A comparison of work function and density of states near the Fermi level in films that contain platinum

The table gives calculated values of the work function and density of states near the Fermi level for 12 films that contain platinum. The calculations were done in CP2K with rev-vdW-DF2. Before these calculations, the crystal structures were relaxed with PBEsol, which is another method.

| crystal | crystal structure | film | work function (eV) | DOS within 0.2 eV of the Fermi level (states/eV per atom) |
|---|---|---|---|---|
| PtTeSe(11-20) | P3m1 | 5.9 Å | 5.2 | 0.35 |
| Ga4Pt(110) | Ccce | 10.1 Å | 4.3 | 0.35 |
| PtBi2(001) | Pa-3 | 10.1 Å | 4.2 | 0.42 |
| Pt3Si2Ge(100) | – | 8 Å, Ge at the surface | 4.9 | 0.44 |
| ZrPtSi2(100) | Pmn2_1 | 4.1 Å | 4.7 | 0.45 |
| Al3Ni2Pt(100) | Cmmm | 6.2 Å | 5.0 | 0.46 |
| AlPt3Si2(100) | – | 8 Å, Al at the surface | 4.5 | 0.49 |
| PdPtW(100) | Imm2 | 5.5 Å | 5.2 | 0.54 |
| Au5Pt2(311) | – | 9 Å, Pt at the surface | 5.7 | 0.58 |
| PtSi(100) | Pnma | 5.6 Å | 5.3 | 0.60 |
| PdPtSi2(010) | P2_1/m | 3.6 Å | 5.0 | 0.62 |
| Ba2PdPtAs2(11-20) | – | 9 Å, Pt at the surface | 3.5 | 0.81 |

If the table is split, the 3 crystals that contain palladium give a mean density of states near the Fermi level of 0.66 states/eV per atom, and the remaining crystals give 0.46 states/eV per atom. Comparing the density of states near the Fermi level with the work function does not show a clear pattern in this table.